### Point defects in crystals that contain indium: substitution energy and distance to the site's neighbours

The substitution energy and distance to the site's neighbours shown here for 10 point defects in crystals that contain indium were not measured but calculated, with MACE-MPA-0 as implemented in MACE.

```
crystal,crystal structure,defect,substitution energy (eV),mean distance to neighbours (Å)
In,bcc,"Cd-doped, cell of 32 atoms",0.09,3.245
AgInTe2,R-3m,"Mg-doped, cell of 28 atoms",-0.65,3.023
Al2Ga3InSb6,P31m,"Pb-doped, cell of 36 atoms",0.76,2.937
AlInIr6,P4/mmm,"Au-doped, cell of 32 atoms",-0.05,2.862
In3Ni2,P-3m1,"Pt-doped, cell of 30 atoms",-0.68,2.848
Al2Ga3InP6,Pmm2,"Zn-doped, cell of 24 atoms",0.62,2.394
InCuF4,C2/m,"Ge-doped, cell of 30 atoms",0.82,2.307
In2AsN,R3m,"C-doped, −2% biaxial strain in the (0001) plane, cell of 28 atoms",1.34,2.248
Al2GaInN4,P3m1,"Y-doped, cell of 32 atoms",-2.54,2.182
AlInO3,Cm,"Zr-doped, cell of 30 atoms",-1.15,2.156
```

Within this set of crystals, the distance to the site's neighbours and the substitution energy showed no clear connection. The distance to the site's neighbours was largest for Cd-doped In, at 3.245 Å, and smallest for Zr-doped AlInO3, at 2.156 Å.